**Crystals that contain zirconium, with computed formation energy, mean nearest-neighbour distance and density**

The table below lists the formation energy, mean nearest-neighbour distance and density of 10 crystals that contain zirconium, as calculated with PBEsol in VASP. The mean atomic mass is included for reference. It is fixed by the formula and does not come from the calculations.

\begin{tabular}{lrrrr}
\hline
crystal & formation energy (eV/atom) & mean atomic mass (u) & mean nearest-neighbour distance (Å) & density (g/cm³) \\
\hline
ZrVN2 (R-3m) & -1.513 & 42.5 & 2.136 & 6.98 \\
LiZrPb2 (P4/nmm) & -0.182 & 128.1 & 2.911 & 9.67 \\
ZrHfTi2O8 (Cmm2) & -3.333 & 41.1 & 1.970 & 5.97 \\
ZrTiO4 (Cmmm) & -3.280 & 33.8 & 1.986 & 4.87 \\
ZrHf2CN2 (P3m1) & -1.686 & 81.4 & 2.249 & 11.43 \\
La2ZrZnO6 (R-3) & -3.106 & 53.0 & 2.131 & 6.72 \\
ZrHfV2Si2Ge2 (Pmm2) & -0.368 & 71.6 & 2.627 & 7.50 \\
ZrO2 (I4/m) & -3.416 & 41.1 & 1.991 & 4.80 \\
ZrNbNi4Si4 (Cmmm) & -0.772 & 53.1 & 2.354 & 6.77 \\
Zr2NbTe6 (C2/m) & -0.726 & 115.7 & 2.832 & 7.07 \\
\hline
\end{tabular}

A tendency can be seen in the table: where the mean nearest-neighbour distance is larger, the formation energy is usually higher too. If ZrHf2CN2 is compared with ZrVN2, the tendency is seen to be reversed. The mean nearest-neighbour distance of ZrHf2CN2 (2.249 Å) is larger than that of ZrVN2 (2.136 Å), whereas its formation energy (-1.686 eV/atom) is lower than that of ZrVN2 (-1.513 eV/atom). Of the crystals listed, LiZrPb2 has the largest mean nearest-neighbour distance (2.911 Å), while ZrHfTi2O8 has the smallest mean nearest-neighbour distance (1.970 Å). Although the mean nearest-neighbour distance is almost equal for ZrVN2 (2.136 Å) and La2ZrZnO6 (2.131 Å), a clear difference in formation energy is found, -1.513 eV/atom compared with -3.106 eV/atom.